All values in the table were calculated with r2SCAN using VASP. They cover the maximum atomic spin moment and Fermi velocity of 7 crystals of space group P4/mmm.

| crystal | max. spin moment of an atom (μB) | mean Fermi velocity (×10⁵ m/s) |
|---|---|---|
| Al2CoAg | 0.731 | 8.94 |
| ZrCrN2 | 3.137 | 5.91 |
| MnCrS2 | 4.480 | 5.29 |
| TaVN2 | 1.958 | 4.39 |
| FeNi3 | 2.931 | 3.17 |
| Mn2CoNi | 3.476 | 2.82 |
| HfCrC2 | 2.432 | 2.48 |

Of all entries, the Fermi velocity is highest for Al2CoAg, at 8.94 ×10⁵ m/s, and lowest for HfCrC2, at 2.48 ×10⁵ m/s. There is no clear relation between maximum atomic spin moment and Fermi velocity in this table.